Calculated values: distance to the site's neighbours and change in volume per atom of point defects in crystals that contain phosphorus

Listed here are 15 point defects in crystals that contain phosphorus together with their distance to the site's neighbours and change in volume per atom. All values were obtained from PET-OMat-S+D3(BJ) calculations carried out in UPET 0.3.1.

| crystal | crystal structure | defect | mean distance to neighbours (Å) | change in volume (%) |
|---|---|---|---|---|
| SnP2O6 | R3 | 25% Si | 1.6081 | -2.704 |
| AsPO4 | Pnma | Si-doped, cell of 48 atoms | 1.6424 | -2.128 |
| GaBPN | P-6m2 | 25% O | 1.9181 | -4.978 |
| FePS | P2_1/c | Mn-doped, cell of 36 atoms | 2.2199 | 0.337 |
| LiCdPO4 | C2 | Ag-doped, +1.6% biaxial strain in the (110) plane, cell of 35 atoms | 2.3031 | 0.262 |
| Ga7SbAs3P3 | Imm2 | Fe-doped, cell of 28 atoms | 2.3300 | -0.877 |
| GaInP2 | P3m1 | Fe-doped, cell of 36 atoms | 2.3306 | -0.663 |
| InB3Sb2P2 | R3m | Mg-doped, cell of 32 atoms | 2.3890 | -1.095 |
| Ga6AsP5 | P3m1 | 20% Ge | 2.4827 | 2.341 |
| Al2GaAs2P | I-4m2 | 25% Se | 2.5365 | 1.595 |
| AlIn3As2P2 | Pmm2 | Si-doped, cell of 32 atoms | 2.5417 | 0.567 |
| TaNbP2 | Imm2 | 8.33% Ge | 2.5725 | 1.023 |
| Al2In2SbAs2P | Pm | 25% Mg | 2.6707 | -1.566 |
| ZnCdSi2P4 | I-4 | Sb-doped, cell of 40 atoms | 2.6907 | 2.110 |
| In3AgP2Te2 | P-4m2 | Sb-doped, cell of 32 atoms | 2.8136 | 1.166 |

Values of the change in volume per atom extend from 2.341 % in the case of Ga6AsP5 with 20% Ge to -4.978 % in the case of GaBPN with 25% O. As a rule, though with some exceptions, the distance to the site's neighbours is larger for crystals whose change in volume per atom is larger. Against this tendency, the distance to the site's neighbours of Mn-doped FePS is smaller than that of Al2In2SbAs2P with 25% Mg, 2.2199 Å as opposed to 2.6707 Å, even though Mn-doped FePS has the larger change in volume per atom of the two (0.337 % as opposed to -1.566 %).